# Crystals that contain oxygen: minimum optical phonon frequency, density and maximum zone-centre phonon frequency without LO shift

Below are 9 crystals that contain oxygen. Their minimum optical phonon frequency, density and maximum zone-centre phonon frequency without LO shift were calculated with PET-OMat-S. The program was UPET. Unlike the other values, the mean atomic mass is fixed by the formula.

| crystal | min. optical phonon at Γ (cm⁻¹) | density (g/cm³) | mean atomic mass (u) | max. phonon at Γ, no LO shift (cm⁻¹) |
|---|---|---|---|---|
| Sc2NiO4 (I4/mmm) | -204 | 4.51 | 30.37 | 775.9 |
| BiSbO4 (P-4m2) | -188 | 8.33 | 65.79 | 540.2 |
| LiCdAsO4 (I-4) | 119 | 4.07 | 36.90 | 762.2 |
| HfVO4 (Cm) | 99 | 5.97 | 48.90 | 860.2 |
| La2AlBiO6 (P4/mmm) | -249 | 6.99 | 60.98 | 773.1 |
| SrLaAlO4 (I4mm) | 113 | 5.82 | 45.36 | 633.8 |
| Re2MoO9 (P4/mmm) | -61 | 6.18 | 51.03 | 746.5 |
| TiTa2VO8 (Imm2) | 71 | 7.00 | 49.06 | 790.4 |
| Ta2MoO8 (Cmm2) | -291 | 6.25 | 53.26 | 915.2 |

BiSbO4 has the highest density, with 8.33 g/cm³. LiCdAsO4 has the lowest, with 4.07 g/cm³. As a rule, a higher mean atomic mass goes with a higher density in this table. The tendency does not hold for Ta2MoO8 and TiTa2VO8. The mean atomic mass of Ta2MoO8 is 53.26 u, that of TiTa2VO8 is 49.06 u. The density of Ta2MoO8 is 6.25 g/cm³, that of TiTa2VO8 is 7.00 g/cm³, so it is lower for Ta2MoO8. Compare Ta2MoO8 with TiTa2VO8. Ta2MoO8 has the heavier atoms. But its volume per atom is 14.14 Å³, while that of TiTa2VO8 is 11.63 Å³. Because density is mass over volume, the larger volume makes Ta2MoO8 the less dense crystal. Check the phonon table for negative frequencies. Each one stands for an imaginary frequency. Their presence means that this form of the structure is not stable.